The table below lists the mean nearest-neighbour distance, density and density of states near the Fermi level of 8 crystals that contain titanium, calculated with PBE+D3(BJ) in VASP. The mean atomic mass requires no calculation of the crystal, as it is fixed by the chemical formula.

| crystal | mean nearest-neighbour distance (Å) | mean atomic mass (u) | density (g/cm³) | DOS within 0.2 eV of the Fermi level (states/eV per atom) |
|---|---|---|---|---|
| ZrTiAs2Br2 (P2/m) | 2.59 | 74.8 | 5.5 | 0.42 |
| TiSeS (P2/m) | 2.45 | 53.0 | 4.6 | 0.24 |
| TiSeS (P6_3mc) | 2.47 | 53.0 | 4.5 | 0.27 |
| TiTaSe2S2 (P3m1) | 2.49 | 75.1 | 6.3 | 0.52 |
| TiNbS4 (P3m1) | 2.44 | 44.8 | 4.0 | 0.40 |
| TiMoTe2S2 (P3m1) | 2.52 | 77.2 | 6.0 | 0.43 |
| LiTi3Se6 (P-3m1) | 2.55 | 62.4 | 5.4 | 0.42 |
| Ti2SiTe6 (C2/m) | 2.72 | 98.8 | 6.4 | 0.46 |

No crystal in the table exceeds the mean nearest-neighbour distance of Ti2SiTe6, which is 2.72 Å, and none falls below that of TiNbS4, which is 2.44 Å. There is a general tendency for the mean atomic mass to be higher in crystals with a larger mean nearest-neighbour distance. The tendency does not hold for ZrTiAs2Br2 and TiMoTe2S2: with 2.59 Å the mean nearest-neighbour distance of ZrTiAs2Br2 is larger than the 2.52 Å of TiMoTe2S2, while the mean atomic mass of ZrTiAs2Br2, 74.8 u, is lower than that of TiMoTe2S2, 77.2 u.